Below are the substitution energy and density of states near the Fermi level of 13 point defects in crystals that contain silicon. Every value was computed with PBE using CP2K.

| crystal | crystal structure | defect | substitution energy (eV) | DOS within 0.4 eV of the Fermi level (states/eV per atom) |
|---|---|---|---|---|
| NiSi | Pnma | Ga-doped, cell of 32 atoms | 0.21 | 0.29 |
| HfTiSi4 | F222 | W-doped, cell of 36 atoms | 0.69 | 0.31 |
| MoSi3C4 | Cm | Ga-doped, cell of 32 atoms | 1.37 | 0.23 |
| Si3GeSnC3 | P3m1 | N-doped, cell of 32 atoms | 0.12 | 0.17 |
| Si2GeC | P6_3mc | As-doped, cell of 32 atoms | -0.58 | 0.17 |
| MoSiC2 | P6_3mc | Ga-doped, cell of 32 atoms | 1.13 | 0.44 |
| W3MoSi8 | Cmmm | Ga-doped, cell of 36 atoms | 0.48 | 0.16 |
| Ti3TaSi8 | C222 | Hf-doped, cell of 24 atoms | 0.30 | 0.28 |
| MoSiGe | I4mm | Sn-doped, cell of 27 atoms | 1.21 | 0.19 |
| PtIrSi2 | Pmn2_1 | Ge-doped, cell of 32 atoms | 0.67 | 0.16 |
| IrSi | Pnma | Al-doped, cell of 32 atoms | 0.13 | 0.37 |
| SiC | Pmm2 | N-doped, +2.4% biaxial strain in the (010) plane, cell of 32 atoms | 1.75 | 0.17 |
| WMo3Si4Ge4 | P4mm | Bi-doped, cell of 24 atoms | 3.56 | 0.24 |

The table shows no clear relationship between the substitution energy and the density of states near the Fermi level. These are neutral defects. Their energies assume that atoms are exchanged with the pure elements.